A survey of formation energy and maximum atomic spin moment in crystals of three elements

The following table gathers calculated values of the formation energy and maximum atomic spin moment for 12 crystals of three elements. All of them come from PBE calculations carried out in VASP.

| crystal | structure | formation energy (eV/atom) | max. spin moment of an atom (μB) |
|---|---|---|---|
| LaV6Sn5 | R-3m | -0.179 | 0.00 |
| Cs2NiSb2 | Cmcm | -0.355 | 0.00 |
| Ni3CuAg2 | P3m1 | 0.202 | 0.71 |
| CePtBi | half-Heusler | -0.929 | 0.84 |
| VGeO4 | Cmmm | -1.966 | 0.98 |
| CoPd5Bi2 | Pmma | -0.099 | 1.79 |
| VWO4 | P2_1/c | -2.139 | 1.83 |
| Fe2NiC2 | Pnnm | 0.347 | 1.92 |
| BaFeGe | Pnma | -0.238 | 2.17 |
| FeRh6B3 | Cm | -0.260 | 2.73 |
| YMn4Sn8 | I4/mmm | 0.054 | 3.37 |
| Fe3AsO7 | R3m | -1.121 | 4.02 |

Of the crystals in the table, Fe2NiC2 has the highest formation energy, at 0.347 eV/atom, and VWO4 the lowest, at -2.139 eV/atom. The formation energy does not follow the maximum atomic spin moment in any recognisable way across this set. For the 3 crystals that contain oxygen, the formation energy averages -1.742 eV/atom. The other crystals in the table average -0.162 eV/atom.